### Density and volume per atom of crystals that contain fluorine

The table lists the density and volume per atom of 6 crystals that contain fluorine, as calculated with PBE in VASP 6.6.1. The mean atomic mass follows from the composition and is therefore not a calculated result.

```json
[
  {"crystal": "B2F3 (R-3m)", "density (g/cm³)": 2.2, "mean atomic mass (u)": 15.72, "volume per atom (Å³)": 11.64},
  {"crystal": "Si5F (F-43m)", "density (g/cm³)": 2.9, "mean atomic mass (u)": 26.57, "volume per atom (Å³)": 15.07},
  {"crystal": "KF (CsCl type)", "density (g/cm³)": 2.8, "mean atomic mass (u)": 29.05, "volume per atom (Å³)": 17.31},
  {"crystal": "Rb2AuPtF6 (Fm-3m)", "density (g/cm³)": 6.1, "mean atomic mass (u)": 67.70, "volume per atom (Å³)": 18.40},
  {"crystal": "TiClF (Cmmm)", "density (g/cm³)": 2.6, "mean atomic mass (u)": 34.10, "volume per atom (Å³)": 21.57},
  {"crystal": "BaMgPF (P4/nmm)", "density (g/cm³)": 3.9, "mean atomic mass (u)": 52.90, "volume per atom (Å³)": 22.70}
]
```

With 22.70 Å³, the volume per atom of BaMgPF is the largest in the table. That of B2F3, 11.64 Å³, is the smallest. A larger volume per atom is in general accompanied by a higher mean atomic mass. One departure is seen for TiClF, whose volume per atom of 21.57 Å³ is larger than the 18.40 Å³ of Rb2AuPtF6, while its mean atomic mass of 34.10 u is lower than the 67.70 u of Rb2AuPtF6.